The following table contains calculated values of the maximum gap near the Fermi level and defect formation energy for 8 point defects in crystals that contain barium. The calculations were performed in the unnamed code with PBEsol.

| crystal | crystal structure | defect | max. gap near the Fermi level (eV) | defect formation energy (eV) |
|---|---|---|---|---|
| BaSrTi2O6 | R3m | Ti vacancy (site 1 of 2), cell of 29 atoms | 1.190 | 15.06 |
| Ba2CaWO6 | I4/m | Ba vacancy, cell of 39 atoms | 2.949 | 8.70 |
| BaTe | CsCl type | Te interstitial, cell of 33 atoms | 0.249 | 4.30 |
| BaSnO3 | cubic perovskite | Sn vacancy, cell of 34 atoms | 2.079 | 10.71 |
| Ba2CuO2F | R-3m | O vacancy, cell of 41 atoms | 1.244 | 4.93 |
| Ba2ZnAsN | P2_1/m | N interstitial, cell of 31 atoms | 0.225 | 0.57 |
| BaSrCd4P4 | C2/m | Ba interstitial, cell of 31 atoms | 0.773 | 1.08 |
| Ba3Sr2Ta2Nb2O15 | P3m1 | O vacancy (site 2 of 5), cell of 23 atoms | 2.360 | 6.30 |

In general, crystals with a higher defect formation energy also have a larger maximum gap near the Fermi level, although the relation is not strict. This does not hold for the Ti vacancy in BaSrTi2O6 and the O vacancy in Ba3Sr2Ta2Nb2O15. The defect formation energy is 15.06 eV for the Ti vacancy in BaSrTi2O6 and 6.30 eV for the O vacancy in Ba3Sr2Ta2Nb2O15, whereas the maximum gap near the Fermi level is 1.190 eV for the Ti vacancy in BaSrTi2O6 and 2.360 eV for the O vacancy in Ba3Sr2Ta2Nb2O15, so that the maximum gap near the Fermi level of the Ti vacancy in BaSrTi2O6 is smaller. Only neutral defects are considered here. Atoms added or removed are exchanged with the pure elements.